For 10 crystals of space group R3c that contain oxygen, the lattice parameter c and formation energy were calculated with SevenNet-0 in SevenNet 0.13.0, and the table gathers the results. The mean atomic mass column is read off the formula, not computed in the runs.

```
crystal	c (Å)	mean atomic mass (u)	formation energy (eV/atom)
SnPbO3	14.30	75	-1.438
NaNbO3	14.04	33	-2.452
TiInO3	14.03	42	-2.228
TiGaO3	13.96	33	-2.326
ScGaO3	13.94	33	-2.690
LiTaO3	13.94	47	-2.748
LiOsO3	13.59	49	-1.355
TiAlO3	13.54	25	-2.870
GdGaO3	13.46	55	-2.670
Ag3AsO3	10.22	64	-0.557
```

In this table, lattice parameter c and mean atomic mass show no clear relation.